## Crystals of three elements and their density of states near the Fermi level and elastic constant C44

Each row of the table is one of 12 crystals of three elements. The columns give the density of states near the Fermi level and elastic constant C44. These are results of PBE+D3(BJ) calculations in the unnamed plane-wave code.

| crystal | structure | DOS within 0.2 eV of the Fermi level (states/eV per atom) | C44 (GPa) |
|---|---|---|---|
| HfTiSe4 | P-3m1 | 0.202 | 18 |
| NaInI4 | P3m1 | 0.556 | 7 |
| Ge2Se3S | P3m1 | 0.214 | 11 |
| ScNbTe4 | P-6m2 | 0.998 | 12 |
| ReSeS | P6_3mc | 0.721 | 20 |
| CuSnO2 | P4mm | 0.386 | 3 |
| TiNbS4 | P-6m2 | 0.532 | 4 |
| PtPbS4 | P-3m1 | 0.174 | 9 |
| MoSO | P4/nmm | 0.573 | 4 |
| VSnSe4 | P-3m1 | 0.432 | 12 |
| NbTeS | P-6m2 | 1.160 | 13 |
| HfTeSe | P3m1 | 0.217 | 16 |

The highest elastic constant C44 in the table belongs to ReSeS, at 20 GPa. The lowest belongs to CuSnO2, at 3 GPa. Compare the density of states near the Fermi level with the elastic constant C44. No clear pattern appears. Split the table into two groups. The 5 crystals that contain selenium have a mean elastic constant C44 of 15 GPa. The rest have a mean of 7 GPa.